### Density, formation energy and volume per atom computed for crystals of space group R3

For this table I ran Quantum ESPRESSO with PBE on 15 crystals of space group R3 and took their density, formation energy and volume per atom from the output.

| crystal | density (g/cm³) | formation energy (eV/atom) | volume per atom (Å³) |
|---|---|---|---|
| ScAlGa2O6 | 5.05 | -2.4743 | 10.10 |
| Li2TiWO6 | 5.48 | -2.4690 | 10.35 |
| Sc2AlGaO6 | 4.46 | -2.9030 | 10.53 |
| ScAl5N6 | 3.25 | -1.3962 | 11.22 |
| TiMn2BiO6 | 6.39 | -1.8529 | 12.03 |
| Ca2TiGeO6 | 4.04 | -2.6613 | 12.20 |
| MgCdSn2O6 | 6.22 | -1.7235 | 12.55 |
| Si3C | 2.68 | 0.2185 | 14.89 |
| KNiP3O9 | 2.60 | -1.9996 | 15.25 |
| Zr6PC2N | 6.25 | -0.9371 | 16.37 |
| KNaBi2O6 | 5.75 | -1.1478 | 16.62 |
| Pd4SeS7 | 5.59 | -0.1987 | 18.05 |
| V3AlO6 | 2.30 | -2.1019 | 19.93 |
| Li2HfWSe6 | 6.27 | -0.7247 | 22.50 |
| NaLiNb2Se6 | 4.76 | -0.7270 | 24.05 |

- Where the formation energy is higher, the volume per atom is mostly larger as well.
- Compare Si3C with V3AlO6. The formation energy of Si3C is 0.2185 eV/atom, that of V3AlO6 -2.1019 eV/atom, but the volume per atom of Si3C, 14.89 Å³, is smaller than that of V3AlO6, 19.93 Å³.
- Split by whether they contain oxygen, the crystals give mean formation energies of -2.1481 eV/atom (those 9) and -0.6275 eV/atom (the rest).
- I get the highest formation energy for Si3C (0.2185 eV/atom) and the lowest formation energy for Sc2AlGaO6 (-2.9030 eV/atom).